## Results for crystals of two elements: estimated Vickers hardness and elastic constant C33

For 13 crystals of two elements, the estimated Vickers hardness and elastic constant C33 were calculated with LDA, using SIESTA. The results are given in the table below.

| crystal | estimated Vickers hardness (GPa) | C33 (GPa) |
|---|---|---|
| BN (wurtzite) | 62 | 1108.54 |
| SiC (P6_3mc) | 29 | 564.68 |
| GaN (wurtzite) | 17 | 405.50 |
| AlN (wurtzite) | 19 | 378.16 |
| GaP (wurtzite) | 8 | 194.72 |
| Ge3C (P-4m2) | 10 | 188.28 |
| Si5Sn (P3m1) | 7 | 170.05 |
| GaAs (wurtzite) | 7 | 159.89 |
| Si7Ge (I-42m) | 9 | 150.04 |
| SiSn (P3m1) | 6 | 139.29 |
| Si7Sn (I-42m) | 8 | 138.46 |
| SiSn (P6_3mc) | 6 | 135.76 |
| InAs (wurtzite) | 4 | 116.04 |

As a general tendency, the estimated Vickers hardness is higher where the elastic constant C33 is higher. One exception concerns Si5Sn and Si7Ge. The elastic constant C33 is higher for Si5Sn (170.05 GPa) than for Si7Ge (150.04 GPa), while the estimated Vickers hardness of Si5Sn, at 7 GPa, is lower than that of Si7Ge, at 9 GPa. Among the crystals listed, 3 contain nitrogen. Their mean estimated Vickers hardness is 33 GPa, compared with 9 GPa for the rest.